# Films with (001) faces: calculated mean nearest-neighbour distance and surface energy

Below, 16 films with (001) faces are listed together with their mean nearest-neighbour distance and surface energy, which were obtained from MEAM calculations in LAMMPS 22 Jul 2025.

```
crystal      crystal structure    film  mean nearest-neighbour distance (Å)  surface energy (J/m²)
Ir(001)                    fcc  11.5 Å                                 2.72                    2.9
Pt2Mo(001)                Immm   8.3 Å                                 2.69                    2.6
Fe4Co(001)              I4/mmm   7.1 Å                                 2.47                    2.5
TiPt8(001)              I4/mmm   3.9 Å                                 2.69                    2.5
ZrAg(001)               P4/nmm   6.5 Å                                 2.85                    2.3
FeNi2(001)              I4/mmm  15.9 Å                                 2.47                    2.1
Ni2Cu3(001)               C2/m   4.0 Å                                 2.41                    1.8
NiPd(001)                 C2/m   4.3 Å                                 2.56                    1.8
NiCu(001)                 C2/m  15.4 Å                                 2.49                    1.7
Pd(001)                    fcc   9.7 Å                                 2.73                    1.7
AlPd8(001)              I4/mmm   3.9 Å                                 2.62                    1.7
AlCo(001)                P2_13   6.8 Å                                 2.32                    1.7
CoCu3(001)                Cmcm   3.5 Å                                 2.43                    1.5
NiCu6(001)                C2/m   7.6 Å                                 2.50                    1.4
Cu5Pt(001)                P2/m   6.2 Å                                 2.55                    1.1
MgAl4(001)                C2/m  18.7 Å                                 2.86                    0.8
```

No consistent trend of the surface energy with the mean nearest-neighbour distance could be identified in the table.